The table below lists the band gap, density, formation energy and volume per atom of 8 crystals of space group Pnma, which I calculated with PBEsol in ABINIT.

```
crystal,band gap (eV),density (g/cm³),formation energy (eV/atom),volume per atom (Å³)
NaLiO,3.637,2.6,-1.5005,9.904
TiO2,3.120,2.7,-3.0989,16.491
CsClO3,5.553,3.2,-0.8511,22.256
RbLiO,2.462,3.6,-1.4185,16.626
CuPS,0.000,4.1,-0.2681,16.898
CuPSe,0.000,5.1,-0.1391,18.915
NaTaO3,2.720,7.2,-2.7253,11.692
HfRuSi,0.000,11.0,-0.9461,15.523
```

The 5 crystals that contain oxygen have a mean band gap of 3.498 eV, the others one of 0.000 eV. If I compare two crystals from the table, the one with the higher density more often than not has the smaller band gap. Not every pair fits. For NaTaO3 and CuPS the density is 7.2 g/cm³ and 4.1 g/cm³, the band gap 2.720 eV and 0.000 eV, so NaTaO3 has the larger band gap in spite of its higher density.